For 12 crystals of three elements, the minimum optical phonon frequency and shear modulus were computed with PBEsol in VASP 6.6.1. The table shows them. The mean atomic mass in the table is not a calculated result. It follows from the formula.

```
crystal            min. optical phonon at Γ (cm⁻¹)  shear modulus (GPa)  mean atomic mass (u)
NbPtRh2 (P4/mmm)                               125                  154                 123.5
ZnSiO3 (C2/m)                                  108                   64                  28.3
Al2CuRh (Heusler)                              136                   55                  55.1
MgNi2Sn (Heusler)                              132                   54                  65.1
TiAl3Cu (P3m1)                                 133                   49                  38.5
ZnBeS2 (P6_3mc)                                 69                   45                  34.6
Al3InSb4 (P-4m2)                                41                   27                  85.4
ZnCd3Te4 (P-4m2)                                35                   16                 114.1
K2AuAs (Cmcm)                                   44                   11                  87.5
Na2AgI3 (P-3m1)                                 40                   10                  89.1
Cs2PdCl6 (Fm-3m)                                50                    7                  65.0
Ba4GeBr4 (P-43m)                                34                    2                 104.6
```

Al2CuRh has the highest minimum optical phonon frequency in the table (136 cm⁻¹). The lowest minimum optical phonon frequency belongs to Ba4GeBr4 (34 cm⁻¹). Crystals with a higher shear modulus mostly have a higher minimum optical phonon frequency as well, though not without exceptions. ZnSiO3 and TiAl3Cu go against this. The shear modulus of ZnSiO3 is higher (64 GPa against 49 GPa), but its minimum optical phonon frequency is lower (108 cm⁻¹ against 133 cm⁻¹).